**Table of lattice parameter a, formation energy and band gap for crystals of space group Fm-3m**

Here are calculated lattice parameter a, formation energy and band gap for 11 crystals of space group Fm-3m. The calculations were done with PW91 in SIESTA 5.4.2. The mean atomic mass needs no calculation and follows directly from each formula.

| crystal | a (Å) | formation energy (eV/atom) | band gap (eV) | mean atomic mass (u) |
|---|---|---|---|---|
| Ba2ZrTiO6 | 8.239 | -3.47 | 2.27 | 50.97 |
| SrCaTi2O6 | 7.811 | -3.39 | 1.82 | 31.94 |
| Cs2CaHgF6 | 9.199 | -2.99 | 3.71 | 62.05 |
| SrTi2PbO6 | 7.899 | -2.97 | 1.87 | 48.65 |
| Ba2TiPbO6 | 8.387 | -2.49 | 0.95 | 62.57 |
| TiCd2SiO6 | 7.491 | -2.10 | 0.40 | 39.68 |
| La2MnGa6 | 9.061 | -0.55 | 0.00 | 83.46 |
| Cs2AuPtO6 | 8.542 | -0.49 | 0.00 | 75.39 |
| Cs2AuPtH6 | 8.709 | -0.29 | 0.00 | 66.39 |
| Sr3In | 8.576 | -0.26 | 0.00 | 94.42 |
| VW3 | 6.290 | -0.09 | 0.00 | 150.62 |

Of all entries, VW3 has the highest formation energy, at -0.09 eV/atom, and Ba2ZrTiO6 has the lowest, at -3.47 eV/atom. Crystals with a higher formation energy mostly have a smaller band gap, though not in every case. One case against the trend: for Cs2CaHgF6 the formation energy is -2.99 eV/atom and the band gap is 3.71 eV, for Ba2ZrTiO6 the formation energy is -3.47 eV/atom and the band gap is 2.27 eV. The higher formation energy here comes with the larger band gap. Cs2CaHgF6 and SrTi2PbO6 have nearly the same formation energy (-2.99 eV/atom and -2.97 eV/atom), but clearly different band gaps (3.71 eV and 1.87 eV). The 5 crystals that contain titanium have a mean formation energy of -2.88 eV/atom. The others average -0.78 eV/atom.

These calculations say nothing about whether every crystal listed here can actually be made, and some are known only on paper.